Table of surface energy and work function for films that contain gold

The table lists the surface energy and work function of 11 films that contain gold, calculated with PBEsol in GPAW.

```
crystal       crystal structure    film  surface energy (J/m²)  work function (eV)
Hf4ZnAu(100)               C2/m  22.7 Å                    2.8               4.112
AgAuPt2(010)               C2/m   5.6 Å                    1.8               5.103
CuAu(110)                P4/mmm  12.1 Å                    1.4               5.000
TiAu2(110)               I4/mmm   4.8 Å                    1.3               4.736
ZrAu2(110)               I4/mmm   5.0 Å                    1.3               4.364
CuAuSn2(010)               Imm2  10.5 Å                    1.2               4.560
NiAu3(111)           Cu3Au type   6.8 Å                    1.1               5.365
CuAu2(001)                 C2/c  11.4 Å                    1.1               5.185
Li2AuSn(110)              F-43m   9.1 Å                    0.8               4.138
AgAu2Sn(001)               Cmcm   9.9 Å                    0.7               4.668
Cd3Au(111)           Cu3Au type   4.9 Å                    0.6               4.210
```

The work function ranges from 4.112 eV for Hf4ZnAu(100) to 5.365 eV for NiAu3(111). Sorting by surface energy leaves the work function without any clear pattern.